## Bulk modulus, Poisson's ratio and shear modulus of crystals that contain indium

The rows hold 8 crystals that contain indium. Their bulk modulus, Poisson's ratio and shear modulus are calculated values, obtained with MACE-MPA-0 in MACE. The mean atomic mass was not computed. It is read off the chemical formula.

| crystal | structure | bulk modulus (GPa) | Poisson's ratio | shear modulus (GPa) | mean atomic mass (u) |
|---|---|---|---|---|---|
| InNi2Ag | P4/mmm | 120 | 0.34 | 42.69 | 85.0 |
| LaIn2BiO6 | P-3m1 | 126 | 0.34 | 45.28 | 67.4 |
| In2Ni3Ag | P6/mmm | 94 | 0.34 | 34.08 | 85.6 |
| VIn3O6 | R3 | 160 | 0.33 | 60.53 | 49.1 |
| In2SbP | P-4m2 | 49 | 0.33 | 19.05 | 95.6 |
| Y3InO6 | R3 | 140 | 0.32 | 56.96 | 47.8 |
| Lu2MgIn | Heusler | 54 | 0.30 | 25.73 | 122.3 |
| Sc8AlInN10 | P4/m | 200 | 0.21 | 145.65 | 32.1 |

Every crystal holds the same rank in shear modulus as in bulk modulus. At the top for shear modulus stands Sc8AlInN10, with 145.65 GPa. At the bottom stands In2SbP, with 19.05 GPa.